Calculated lattice parameter b, mean nearest-neighbour distance and density for crystals of space group Pm that contain silicon

For 12 crystals of space group Pm that contain silicon, the lattice parameter b, mean nearest-neighbour distance and density given here were computed with PBEsol, using GPAW.

```
crystal     b (Å)  mean nearest-neighbour distance (Å)  density (g/cm³)
TaSi3C4      2.79                                1.814             4.20
HfSi2GeO8    2.88                                1.844             6.38
HfSiGeSnO8   3.02                                1.908             6.94
HfSi3Ge2N8   3.06                                1.786             5.11
Si5C3        3.12                                1.828             2.91
Zr3Si3N8     3.15                                1.826             4.13
Si5Ge3SnC3   3.17                                2.080             4.67
CoPtIr2Si4   3.35                                2.362            11.37
CoPt3SiGe3   3.59                                2.405            12.34
Si8Ge5C3     3.64                                2.114             3.79
HfTi2NiSi4   3.74                                2.419             6.23
Zr2HfWSi4    3.77                                2.543             8.41
```

The lattice parameter b ranges from 2.79 Å for TaSi3C4 to 3.77 Å for Zr2HfWSi4. Sorting the table by lattice parameter b shows the mean nearest-neighbour distance changing in the same direction in most cases, if not in all. Compare Zr3Si3N8 with HfSiGeSnO8. The former has the larger lattice parameter b, 3.15 Å against 3.02 Å, but its mean nearest-neighbour distance is smaller, 1.826 Å against 1.908 Å.